Calculated band gaps for crystals that contain selenium

Calculated band gaps for 13 crystals that contain selenium. Method PBEsol, program PySCF. Input structures: relaxed with PBE. The mean atomic mass column comes from the formula, not from the calculations.

\begin{tabular}{lrr}
\hline
crystal & band gap (eV) & mean atomic mass (u) \\
\hline
BiSeI (Pnma) & 1.46 & 138 \\
Cd2PbSeS2 (P3m1) & 1.04 & 96 \\
Pb2SeS (R3m) & 0.71 & 131 \\
ZnPbSe2 (P3m1) & 0.55 & 108 \\
GeSn2Te2Se (P3m1) & 0.37 & 107 \\
Pb3SeS2 (P-3m1) & 0.21 & 127 \\
SnPb5Se2S4 (C2/m) & 0.16 & 120 \\
PdSe2 (Pa-3) & 0.00 & 88 \\
Sn4TeSe2S5 (Cm) & 0.00 & 77 \\
MnPtSe2 (P-3m1) & 0.00 & 102 \\
Pd4Se3S5 (R3) & 0.00 & 69 \\
Cd3TeSeS (Cm) & 0.00 & 96 \\
ZnHgSe2 (P3m1) & 0.00 & 106 \\
\hline
\end{tabular}

Crystals with a larger band gap mostly have a higher mean atomic mass as well. Cd2PbSeS2 and SnPb5Se2S4 go against the trend. Band gap: 1.04 eV and 0.16 eV. Mean atomic mass: 96 u and 120 u, so the mean atomic mass of Cd2PbSeS2 is lower.

Band gaps calculated with PBEsol are usually smaller than measured ones.